vdW-DF-cx calculations in SIESTA gave the minimum direct gap and ionisation energy listed here for 8 films that contain aluminium. All structures had been relaxed with r2SCAN first.

| crystal | crystal structure | film | minimum direct gap (eV) | ionisation energy (eV) |
|---|---|---|---|---|
| ScAl3N4(11-20) | P3m1 | 8.0 Å | 2.543 | 4.86 |
| Sc4AlN5(010) | Immm | 8.9 Å | 0.346 | 3.59 |
| Al4SbAs2P(11-20) | P3m1 | 4.1 Å | 2.063 | 5.43 |
| Al3InN4(010) | Cm | 4.8 Å | 1.116 | 5.19 |
| Al2GaIn2As5(11-20) | R3m | 8.3 Å | 1.387 | 5.08 |
| Sc4AlGaN6(010) | C2/m | 13.8 Å | 0.648 | 3.06 |
| AlN(10-10) | wurtzite | 16.2 Å | 2.916 | 5.68 |
| Al5AsP4(100) | Imm2 | 7.8 Å | 1.444 | 5.53 |

Where the minimum direct gap is larger, the ionisation energy tends to be higher too. ScAl3N4(11-20) goes against this: its minimum direct gap is larger than that of Al3InN4(010) (2.543 eV against 1.116 eV), yet its ionisation energy is lower (4.86 eV against 5.19 eV). At the extremes of ionisation energy stand AlN(10-10) with 5.68 eV and Sc4AlGaN6(010) with 3.06 eV.